**Point defects in crystals that contain tantalum compared by distance to the site's neighbours and change in volume per atom**

Using GPAW with PBE+D3(BJ), distance to the site's neighbours and change in volume per atom were calculated for 11 point defects in crystals that contain tantalum. The table gives the results.

| crystal | crystal structure | defect | mean distance to neighbours (Å) | change in volume (%) |
|---|---|---|---|---|
| TaS2 | R-3m | I-doped, cell of 24 atoms | 2.861 | 4.56 |
| TaNbW2S8 | Pmm2 | 12.5% Bi | 3.014 | 4.24 |
| Ta2Se | P4/nmm | Br-doped, cell of 24 atoms | 3.003 | 3.44 |
| TaWSe2S2 | P-6m2 | In-doped, cell of 24 atoms | 2.592 | 2.29 |
| TaSn2SeS5 | P3m1 | Br-doped, cell of 36 atoms | 2.807 | 1.90 |
| TaNbSe2S2 | P3m1 | 8.33% Br | 2.646 | 0.61 |
| TaMo3Se3S5 | Pm | 20% Cl | 2.487 | 0.35 |
| TaWSeS3 | P3m1 | 25% Nb | 2.511 | −0.07 |
| TaWS4 | P-6m2 | 25% Cl | 2.514 | −0.13 |
| TaMoSe2S2 | P3m1 | 12.5% Cl, −1.5% biaxial strain in the (0001) plane | 2.470 | −1.33 |
| Ta3NbS8 | Pmm2 | P-doped, cell of 24 atoms | 2.472 | −1.47 |

In general, distance to the site's neighbours and change in volume per atom go up together here, with a few departures. Compare TaWS4 with 25% Cl with TaMo3Se3S5 with 20% Cl. The distance to the site's neighbours of TaWS4 with 25% Cl is 2.514 Å, that of TaMo3Se3S5 with 20% Cl 2.487 Å, and yet the change in volume per atom of TaWS4 with 25% Cl (−0.13 %) is smaller than that of TaMo3Se3S5 with 20% Cl (0.35 %). Between P-doped Ta3NbS8 (−1.47 %) and I-doped TaS2 (4.56 %) lies the whole spread of change in volume per atom in this table.